# Mean nearest-neighbour distance, density, minimum direct gap and birefringence for a set of crystals that contain gallium

We calculated the mean nearest-neighbour distance, density, minimum direct gap and birefringence of 6 crystals that contain gallium with LDA. The runs were done in the unnamed plane-wave code. The table shows the results.

```
crystal      structure  mean nearest-neighbour distance (Å)  density (g/cm³)  minimum direct gap (eV)  birefringence, extraordinary less ordinary index
LiGaO2        P6_3/mmc                                 1.80             4.32                      3.1                                           −0.2192
GaCuO2            R-3m                                 1.86             6.52                      1.9                                           −0.3111
AlGaO3             R3c                                 1.87             5.44                      4.3                                           −0.0292
Al2GaInN4          I-4                                 1.92             5.32                      2.3                                           −0.0175
GaAgO2        P6_3/mmc                                 1.99             7.57                      2.1                                           −0.2111
GaP        zinc blende                                 2.33             4.27                      1.9                                            0.0000
```

The largest value of the birefringence is 0.0000, for GaP. The smallest is -0.3111, for GaCuO2. Crystals with a higher birefringence mostly have a larger mean nearest-neighbour distance. The tendency does not hold for LiGaO2 and GaCuO2. The birefringence of LiGaO2 is higher (-0.2192, against -0.3111 for GaCuO2). Its mean nearest-neighbour distance is smaller (1.80 Å, against 1.86 Å).